Calculated values of longitudinal speed of sound and linear thermal expansion coefficient at 300 K are given below for 13 crystals that contain niobium. All calculations used PET-OMAD-S and were run in UPET 0.3.1.

| crystal | structure | longitudinal speed of sound (km/s) | linear thermal expansion at 300 K (×10⁻⁶/K) |
|---|---|---|---|
| NbRh | P4/mmm | 5.48 | 11.3 |
| YNbO4 | C2/c | 6.48 | 8.9 |
| TiTaNb2 | Heusler | 4.06 | 8.9 |
| NbAlO4 | C2/c | 8.08 | 8.7 |
| Nb6SnSb | Pm-3 | 5.23 | 8.5 |
| NbNiRuSi2 | I-4m2 | 6.29 | 8.4 |
| NbFeAs | half-Heusler | 5.86 | 6.7 |
| TaNb3P4 | C2 | 6.33 | 6.6 |
| Ti2NbB6 | R-3m | 9.93 | 6.6 |
| NbC | WC type | 7.30 | 6.5 |
| NbW | CsCl type | 4.65 | 6.4 |
| TaNb2N3 | R32 | 7.26 | 5.4 |
| NbMo3 | Cmmm | 5.81 | 5.3 |

The linear thermal expansion coefficient at 300 K ranges from 5.3 ×10⁻⁶/K for NbMo3 to 11.3 ×10⁻⁶/K for NbRh. No clear trend links linear thermal expansion coefficient at 300 K with longitudinal speed of sound across these crystals. NbFeAs and Ti2NbB6 are almost level on linear thermal expansion coefficient at 300 K, at 6.7 ×10⁻⁶/K and 6.6 ×10⁻⁶/K, yet the longitudinal speed of sound is 5.86 km/s for the one and 9.93 km/s for the other.